### Calculated density of states near the Fermi level and work function of films with (001) faces that contain nickel

For 12 films with (001) faces that contain nickel, the table gives the density of states near the Fermi level and work function as obtained from r2SCAN calculations carried out with VASP. These calculations start from structures relaxed with PBE, not with the method used for the properties themselves.

```
crystal          crystal structure                     film  DOS within 0.2 eV of the Fermi level (states/eV per atom)  work function (eV)
CoNi2Si6(001)                 Immm                   22.9 Å                                                      0.155               4.882
NiPdGe(001)                 P4/nmm                   18.9 Å                                                      0.172               4.348
AlNi3Si2(001)                    –   8 Å, Al at the surface                                                      0.351               4.021
NiAs2(001)                    Pa-3                    8.7 Å                                                      0.352               4.981
Al2Ni(001)                    Immm                   16.0 Å                                                      0.433               4.138
NiAsSe(001)                  P2_13                    8.8 Å                                                      0.468               4.942
AlNi(001)                     Pmmn                   15.3 Å                                                      0.546               3.924
Ni3Sn4(001)                   C2/m                   15.3 Å                                                      0.551               4.386
Ni3Ag2Sn2(001)                C2/m                   10.2 Å                                                      0.630               4.274
AlNi2Ge(001)                     –  10 Å, Ge at the surface                                                      0.708               4.699
Zr2NiPt(001)                     –   8 Å, Pt at the surface                                                      0.824               4.244
NiPd2RuGe2(001)              P-4m2                    6.5 Å                                                      1.058               4.681
```

No clear trend links the density of states near the Fermi level to the work function among the entries listed.